This memo covers 11 films that contain iridium. Their mean nearest-neighbour distance, work function and surface energy come from PBEsol calculations run in VASP 6.6.1 and are given in the table that follows.

| crystal | crystal structure | film | mean nearest-neighbour distance (Å) | work function (eV) | surface energy (J/m²) |
|---|---|---|---|---|---|
| IrO2(100) | rutile | 6.7 Å | 1.95 | 6.3 | 2.226 |
| IrWO4(010) | Cmmm | 6.7 Å | 1.97 | 5.6 | 1.209 |
| ZnIr2B2(101) | I4/mmm | 5.8 Å | 2.16 | 4.7 | 2.449 |
| CuIr2(101) | I4/mcm | 5.3 Å | 2.44 | 5.2 | 1.875 |
| IrRu3(100) | Imm2 | 4.0 Å | 2.46 | 4.7 | 3.614 |
| CeIr2Si2(100) | I4/mmm | 8.1 Å | 2.49 | 4.3 | 2.137 |
| Al2RhIr(110) | P4/mmm | 4.2 Å | 2.56 | 5.0 | 2.343 |
| PdIr(11-20) | R-3m | 6.8 Å | 2.61 | 4.9 | 2.588 |
| IrSn4(001) | Ccce | 6.3 Å | 2.61 | 4.2 | 1.051 |
| IrSn(10-10) | NiAs type | 6.9 Å | 2.62 | 4.5 | 1.339 |
| IrBi2(010) | P2_1/c | 13.6 Å | 2.68 | 4.3 | 0.932 |

The table shows an inverse tendency between mean nearest-neighbour distance and work function. A larger mean nearest-neighbour distance mostly comes with a smaller work function. When Al2RhIr(110) and ZnIr2B2(101) are compared, the tendency is reversed: Al2RhIr(110) has the larger mean nearest-neighbour distance, 2.56 Å against 2.16 Å, yet its work function is larger, 5.0 eV against 4.7 eV. The largest mean nearest-neighbour distance in the table belongs to IrBi2(010), and the smallest mean nearest-neighbour distance belongs to IrO2(100).